## Sheets that contain lead: electron affinity, effective electron mass and band gap

VASP calculations with rev-vdW-DF2 give the electron affinity, effective electron mass and band gap listed here for 6 sheets that contain lead.

| crystal | form | electron affinity (eV) | electron mass (mₑ) | band gap (eV) |
|---|---|---|---|---|
| PbI2 | 2 layers | 4.036 | 0.253 | 2.344 |
| PbBr2 | single layer | 4.398 | 0.331 | 2.785 |
| Pb2TeSe | single layer | 3.710 | 0.152 | 0.889 |
| SnPbO2 | single layer | 2.425 | 0.527 | 2.421 |
| PbC2O4 | single layer | 3.072 | 2.188 | 3.007 |
| PbBi2Se4 | single layer | 5.231 | 0.112 | 0.916 |

The effective electron mass and the band gap tend to rise together: a larger effective electron mass mostly comes with a larger band gap. The trend fails for Pb2TeSe against PbBi2Se4. Effective electron mass: 0.152 mₑ and 0.112 mₑ. Band gap: 0.889 eV and 0.916 eV. So Pb2TeSe has the larger effective electron mass, yet its band gap is smaller. Effective electron mass ranges from 0.112 mₑ for PbBi2Se4 to 2.188 mₑ for PbC2O4.